**Results for crystals of space group R3m that contain selenium: shear modulus and Grüneisen parameter**

We calculated the shear modulus and Grüneisen parameter of 9 crystals of space group R3m that contain selenium with PBEsol, using VASP. The values are collected below.

<table>
<tr><th>crystal</th><th>shear modulus (GPa)</th><th>Grüneisen parameter at 300 K</th></tr>
<tr><td>ZnBeTeSe</td><td>34.12</td><td>0.90</td></tr>
<tr><td>SnPbSeS</td><td>32.18</td><td>2.24</td></tr>
<tr><td>GeSnSeS</td><td>30.37</td><td>1.13</td></tr>
<tr><td>SnPbTeSe</td><td>29.58</td><td>2.08</td></tr>
<tr><td>GePbTeSe</td><td>27.81</td><td>1.33</td></tr>
<tr><td>MgZnSe2</td><td>19.94</td><td>0.64</td></tr>
<tr><td>MgCdSe2</td><td>15.11</td><td>0.47</td></tr>
<tr><td>Cd2TeSe</td><td>14.54</td><td>0.58</td></tr>
<tr><td>MgHgSe2</td><td>14.29</td><td>0.34</td></tr>
</table>

Sorting by shear modulus roughly sorts by Grüneisen parameter too: a higher shear modulus mostly goes with a larger Grüneisen parameter. ZnBeTeSe and SnPbTeSe break the pattern. ZnBeTeSe has the higher shear modulus, 34.12 GPa to 29.58 GPa, but its Grüneisen parameter is smaller, 0.90 to 2.08. Replacing the element by the next one down its group lowers the shear modulus every time: MgZnSe2 19.94 GPa, MgCdSe2 15.11 GPa, MgHgSe2 14.29 GPa.